Table of density and volume per atom for crystals of space group P6/mmm

The data cover 8 crystals of space group P6/mmm. Their density and volume per atom were computed in VASP 6.6.1 at the LDA level. The mean atomic mass follows directly from the formula of each crystal. The densities here are probably slightly too high. LDA usually gives volumes slightly smaller than measured.

| crystal | density (g/cm³) | mean atomic mass (u) | volume per atom (Å³) |
|---|---|---|---|
| YHg2 | 12.1 | 163.4 | 22.41 |
| CaPd5 | 9.3 | 95.4 | 17.00 |
| Na2Ag | 4.0 | 51.3 | 21.07 |
| AgB2 | 7.1 | 43.2 | 10.03 |
| Li2Pd | 5.2 | 40.1 | 12.86 |
| NbB2 | 7.1 | 38.2 | 8.94 |
| P | 3.8 | 31.0 | 13.71 |
| Mg | 1.9 | 24.3 | 21.74 |

The highest density in the table belongs to YHg2, at 12.1 g/cm³. The lowest belongs to Mg, at 1.9 g/cm³. Crystals with a higher density mostly have a higher mean atomic mass as well. This is a tendency, and exceptions occur.

NbB2 and Na2Ag go against this tendency. NbB2 has the higher density of the two (7.1 g/cm³ against 4.0 g/cm³). Yet its mean atomic mass is lower (38.2 u against 51.3 u). The less dense crystal is Na2Ag, although its atoms are heavier than those of NbB2. The reason is the volume per atom. It is 21.07 Å³ for Na2Ag and 8.94 Å³ for NbB2.